### Computed formation energy and volume per atom in a set of crystals of space group P4/nmm

Calculations with r2SCAN in GPAW gave the formation energy and volume per atom of 7 crystals of space group P4/nmm, which are collected in the table.

| crystal | formation energy (eV/atom) | volume per atom (Å³) |
|---|---|---|
| TiAlN2 | −1.6095 | 8.973 |
| CaHF | −2.4299 | 13.405 |
| BaIF | −3.2658 | 29.631 |
| NaAlGe | −0.2543 | 21.179 |
| CsZnBi | −0.3444 | 35.902 |
| RuWN | −0.0708 | 11.524 |
| ZnHgSb | 0.0552 | 25.797 |

The volume per atom does not follow the formation energy in any evident way here. The formation energy ranges from −3.2658 eV/atom for BaIF to 0.0552 eV/atom for ZnHgSb.